The following band gaps of 9 crystals of two elements come from calculations I ran in VASP with G0W0@PBE. Structural relaxation was done separately, with LDA, before these runs. Unlike the other columns, the mean atomic mass is fixed by the formula.

| crystal | structure | mean atomic mass (u) | band gap (eV) |
|---|---|---|---|
| K2Se | antifluorite | 52 | 3.935 |
| SiO2 | P3_121 | 20 | 9.023 |
| TiO2 | rutile | 27 | 3.226 |
| Cu2O | Pn-3m | 48 | 1.005 |
| BeSe | zinc blende | 44 | 3.649 |
| MgO | P4_2/mnm | 20 | 5.885 |
| SiO2 | rutile | 20 | 8.528 |
| SiO2 | P3_221 | 20 | 9.023 |
| WO3 | P6/mmm | 58 | 1.151 |

On the whole, the band gap falls as the mean atomic mass rises, though not for every pair. K2Se and TiO2 go against this: K2Se has the higher mean atomic mass of the two (52 u against 27 u), yet its band gap is larger (3.935 eV against 3.226 eV). The 3 crystals that contain silicon have a mean band gap of 8.858 eV, against 3.142 eV for the others.